MACE calculations at the MACE-MPA-0 level gave the volume per atom, maximum zone-centre phonon frequency without LO shift, minimum optical phonon frequency and bulk modulus of 10 crystals of three elements shown in the table.

| crystal | volume per atom (Å³) | max. phonon at Γ, no LO shift (cm⁻¹) | min. optical phonon at Γ (cm⁻¹) | bulk modulus (GPa) |
|---|---|---|---|---|
| MgSiO3 (R3c) | 8.7 | 823.07 | 260.50 | 216.1 |
| TiAlN2 (P4/mmm) | 9.2 | 496.97 | 200.64 | 236.3 |
| Ti3Cr2N5 (C2/m) | 9.0 | 490.19 | 125.70 | 236.4 |
| LuYO3 (R3c) | 14.2 | 585.82 | 123.55 | 146.1 |
| CaNdMg4 (F-43m) | 28.0 | 271.79 | 91.41 | 31.9 |
| TaNbMo2 (Cmm2) | 16.9 | 229.66 | 87.92 | 260.2 |
| ErWO4 (Cmmm) | 13.3 | 764.29 | 81.08 | 175.7 |
| GdMn2Sb2 (P-3m1) | 24.5 | 170.71 | 67.07 | 47.5 |
| KHgSe (C2/m) | 32.0 | 146.69 | 35.01 | 22.8 |
| NbCu6Mo (P4/mmm) | 13.3 | 232.46 | -55.03 | 180.7 |

MgSiO3 has the highest minimum optical phonon frequency (260.50 cm⁻¹) and NbCu6Mo the lowest (-55.03 cm⁻¹). For most crystals in the table, a higher maximum zone-centre phonon frequency without LO shift corresponds to a higher minimum optical phonon frequency. ErWO4 has a higher maximum zone-centre phonon frequency without LO shift than Ti3Cr2N5 (764.29 cm⁻¹ against 490.19 cm⁻¹), but its minimum optical phonon frequency is lower (81.08 cm⁻¹ against 125.70 cm⁻¹). TaNbMo2 and NbCu6Mo have nearly the same maximum zone-centre phonon frequency without LO shift (229.66 cm⁻¹ and 232.46 cm⁻¹) but clearly different minimum optical phonon frequencies (87.92 cm⁻¹ and -55.03 cm⁻¹). Separating the 3 crystals that contain oxygen from the others gives mean minimum optical phonon frequencies of 155.04 cm⁻¹ and 78.96 cm⁻¹, respectively. In the table of phonon frequencies, a negative value denotes an imaginary frequency. An imaginary frequency indicates that the structure is not stable in this form.